For 17 crystals that contain scandium, the mean nearest-neighbour distance, density and bulk modulus given below were calculated with PET-OMat-S, using UPET.

| crystal | structure | mean nearest-neighbour distance (Å) | density (g/cm³) | bulk modulus (GPa) |
|---|---|---|---|---|
| Sc4Al3N7 | Cm | 2.09 | 4.12 | 205.67 |
| MgScGaSnN4 | Pm | 2.04 | 4.73 | 129.28 |
| YSc7N8 | P4/mmm | 2.24 | 4.47 | 185.65 |
| Sc3Al3In2N8 | Pm | 1.99 | 4.36 | 144.10 |
| Sc2MnS3 | Immm | 2.58 | 3.81 | 105.23 |
| Lu3Sc5Se | P-62m | 3.04 | 6.16 | 51.61 |
| Sc3AlGaN5 | Cm | 2.13 | 4.70 | 189.90 |
| ScMnS2 | P4/mmm | 2.59 | 3.92 | 88.19 |
| Mg2ScTa | Pmm2 | 2.95 | 5.47 | 69.60 |
| Sc3Al3Ga3In2BN12 | P3 | 1.91 | 4.73 | 159.12 |
| ScHf3N | Cmcm | 2.37 | 10.65 | 110.47 |
| LaSc7 | P-6m2 | 3.28 | 3.61 | 46.55 |
| ScIn3N4 | Pm | 2.15 | 5.88 | 123.09 |
| ScCo | CsCl type | 2.70 | 5.67 | 114.03 |
| Sc5AlN6 | C2/m | 2.20 | 4.20 | 198.26 |
| LaSc2N3 | P-3m1 | 2.36 | 5.48 | 154.79 |
| Sc3GaIn2N6 | Pm | 2.22 | 6.08 | 153.56 |

The highest and lowest values of the bulk modulus are those of Sc4Al3N7 (205.67 GPa) and LaSc7 (46.55 GPa). Crystals with a larger mean nearest-neighbour distance generally have a lower bulk modulus. YSc7N8 departs from this tendency: its mean nearest-neighbour distance is larger than that of MgScGaSnN4 (2.24 Å against 2.04 Å), yet its bulk modulus is higher (185.65 GPa against 129.28 GPa). Averaged over the 11 crystals that contain nitrogen, the bulk modulus is 159.44 GPa. Over the other crystals it is 79.20 GPa.